## Maximum atomic spin moment, change in volume per atom, distance to the site's neighbours and density of states near the Fermi level results for point defects in crystals that contain cobalt

The following maximum atomic spin moment, change in volume per atom, distance to the site's neighbours and density of states near the Fermi level values were obtained from VASP calculations with PBE. The set comprised 8 point defects in crystals that contain cobalt.

| crystal | crystal structure | defect | max. spin moment of an atom (μB) | change in volume (%) | mean distance to neighbours (Å) | DOS within 0.4 eV of the Fermi level (states/eV per atom) |
|---|---|---|---|---|---|---|
| CoWP | Pnma | 25% V | 0.5 | -1.6 | 2.7458 | 0.7 |
| Fe4Co | R-3m | 14.3% Mn | 2.6 | -0.5 | 2.4479 | 0.8 |
| Ti4Al7Co | Pmmm | 7.14% Zn | 1.0 | -0.4 | 2.8096 | 0.7 |
| ScCoSn | Fmmm | 25% Ni | 0.1 | 0.3 | 2.7315 | 1.0 |
| Co | P6_3/mmc | 2.78% Fe | 2.6 | 0.4 | 2.5028 | 1.0 |
| TaNbCo4 | P-3m1 | 16.7% Zr | 0.9 | 0.8 | 2.8515 | 1.5 |
| FeCo | R-3m | Rh-doped, cell of 32 atoms | 2.5 | 1.1 | 2.5539 | 1.2 |
| Co2Ag | CdI2 type | 5.56% Au | 1.8 | 2.1 | 2.7404 | 0.9 |

The distance to the site's neighbours ranged from 2.4479 Å for Fe4Co with 14.3% Mn to 2.8515 Å for TaNbCo4 with 16.7% Zr. In most cases, the crystals with the larger distance to the site's neighbours showed the smaller maximum atomic spin moment.

Against the tendency, Ti4Al7Co with 7.14% Zn shows a larger distance to the site's neighbours than ScCoSn with 25% Ni (2.8096 Å vs. 2.7315 Å), while its maximum atomic spin moment is larger (1.0 μB vs. 0.1 μB). ScCoSn with 25% Ni and Co2Ag with 5.56% Au had nearly the same distance to the site's neighbours (2.7315 Å and 2.7404 Å) but clearly different maximum atomic spin moment: 0.1 μB against 1.8 μB.